### Band gaps calculated for crystals that contain zinc

The following table contains calculated values of band gaps for 16 crystals that contain zinc. The calculations were carried out in the unnamed plane-wave code with HSE06. The crystal structures used here had been relaxed beforehand with a different method, r2SCAN. No calculation is needed for the mean atomic mass, since it follows from the formula of each crystal.

```json
[
  {"crystal": "Zn6Te5Se", "structure": "C2/m", "mean atomic mass (u)": 92.44, "band gap (eV)": 0.0},
  {"crystal": "ZnNiSb", "structure": "half-Heusler", "mean atomic mass (u)": 81.94, "band gap (eV)": 0.0},
  {"crystal": "Ca3ZnO", "structure": "Pm-3m", "mean atomic mass (u)": 40.32, "band gap (eV)": 0.0},
  {"crystal": "Zn2CdHgTe4", "structure": "R3m", "mean atomic mass (u)": 119.27, "band gap (eV)": 1.1},
  {"crystal": "ZnGaCuSe3", "structure": "Cm", "mean atomic mass (u)": 72.59, "band gap (eV)": 1.2},
  {"crystal": "Zn3Hg3Se2S4", "structure": "P3m1", "mean atomic mass (u)": 90.34, "band gap (eV)": 1.2},
  {"crystal": "Zn3Si2GeP6", "structure": "C2", "mean atomic mass (u)": 42.57, "band gap (eV)": 1.4},
  {"crystal": "Zn5Cd2Se7", "structure": "R3m", "mean atomic mass (u)": 78.89, "band gap (eV)": 1.8},
  {"crystal": "Zn2AlAgS3O", "structure": "Cm", "mean atomic mass (u)": 47.22, "band gap (eV)": 2.3},
  {"crystal": "Zn5Se4S", "structure": "R3m", "mean atomic mass (u)": 67.48, "band gap (eV)": 2.5},
  {"crystal": "CdZnS2", "structure": "P-4m2", "mean atomic mass (u)": 60.48, "band gap (eV)": 2.5},
  {"crystal": "ZnGa2GeN4", "structure": "I-42m", "mean atomic mass (u)": 41.69, "band gap (eV)": 3.0},
  {"crystal": "ZrZnN2", "structure": "P3m1", "mean atomic mass (u)": 46.15, "band gap (eV)": 3.2},
  {"crystal": "MgZnO2", "structure": "P4/mmm", "mean atomic mass (u)": 30.42, "band gap (eV)": 3.5},
  {"crystal": "ZnCdC2N4", "structure": "P-3m1", "mean atomic mass (u)": 32.23, "band gap (eV)": 3.5},
  {"crystal": "ZnSiO3", "structure": "R3c", "mean atomic mass (u)": 28.29, "band gap (eV)": 5.8}
]
```

A mean band gap of 3.2 eV is found for the 3 crystals that contain nitrogen, and one of 1.8 eV for all the others. It can be seen that band gap and mean atomic mass mostly run in opposite directions: the crystals with a larger band gap usually have a lower mean atomic mass. An exception to this tendency is formed by Zn5Cd2Se7 and Ca3ZnO. The band gap of Zn5Cd2Se7 is larger (1.8 eV against 0.0 eV), yet its mean atomic mass (78.89 u) is higher than that of Ca3ZnO (40.32 u). A second case of this kind is given by Zn5Se4S and Zn3Si2GeP6. The band gap is 2.5 eV for Zn5Se4S and 1.4 eV for Zn3Si2GeP6, so it is larger for Zn5Se4S. The mean atomic mass, however, is 67.48 u for Zn5Se4S and 42.57 u for Zn3Si2GeP6, which means that it is higher for Zn5Se4S.